This table contains formation energy and volume per atom of 11 crystals of four elements, computed at the WC level with SIESTA. Unlike the other columns, the mean atomic mass follows from the formula alone.

```
crystal	structure	mean atomic mass (u)	formation energy (eV/atom)	volume per atom (Å³)
BaTi2PbO6	P4/mmm	53.6	-3.0099	12.34
HfTi3S2O6	C2/m	40.2	-2.7344	12.63
Mg2ZnCuO4	R3m	30.2	-1.9097	9.54
Cs2ScCuBr6	P4/mmm	85.4	-1.7116	30.34
ZrHfTi2S8	P2	51.8	-1.4634	19.95
Ca3Ag3AsP2	P-62m	64.5	-0.8589	19.95
TiAlNiCu	P4mm	49.3	-0.3768	12.90
Cs4NiPdBi4	C2/m	153.3	-0.3712	38.18
In2NiAuPd2	P3m1	116.4	-0.3187	16.18
GaIn2AsP2	P3m1	72.7	-0.2227	25.01
GaInAsN	R3m	68.4	-0.1759	19.30
```

Where the volume per atom is larger, the mean atomic mass is usually higher too. An exception is seen for ZrHfTi2S8 and In2NiAuPd2: ZrHfTi2S8 has the larger volume per atom of the two (19.95 Å³ against 16.18 Å³), yet its mean atomic mass is lower (51.8 u against 116.4 u). A second departure is seen between TiAlNiCu and BaTi2PbO6. The volume per atom is larger for TiAlNiCu (12.90 Å³) than for BaTi2PbO6 (12.34 Å³), whereas the mean atomic mass is lower for TiAlNiCu (49.3 u) than for BaTi2PbO6 (53.6 u).